Record of density, formation energy and maximum atomic spin moment for crystals of three elements

Runs in VASP 6.6.1 with r2SCAN+rVV10 gave the density, formation energy and maximum atomic spin moment of the 8 crystals of three elements listed in the table.

| crystal | structure | density (g/cm³) | formation energy (eV/atom) | max. spin moment of an atom (μB) |
|---|---|---|---|---|
| RuBiO3 | cubic perovskite | 9.69 | −0.9113 | 0.871 |
| BiFeO3 | P4mm | 8.03 | −1.5520 | 3.935 |
| ZrVSe4 | P2/m | 5.52 | −1.1569 | 1.465 |
| VAlO3 | cubic perovskite | 4.54 | −2.2800 | 2.178 |
| V2AlO4 | spinel | 4.52 | −2.8526 | 2.243 |
| CrSb2F12 | P-1 | 4.46 | −2.5740 | 3.698 |
| Re2Cl5O4 | P1 | 4.35 | −1.1862 | 0.782 |
| VSnS4 | C2/m | 3.99 | −0.7502 | 1.175 |

A larger maximum atomic spin moment tended to go with a lower formation energy in this table. Against this tendency, the formation energy of BiFeO3 (−1.5520 eV/atom) was higher than that of V2AlO4 (−2.8526 eV/atom), even though BiFeO3 had the larger maximum atomic spin moment (3.935 μB against 2.243 μB). At the top of the range for maximum atomic spin moment stood BiFeO3 with 3.935 μB, and at the bottom stood Re2Cl5O4 with 0.782 μB.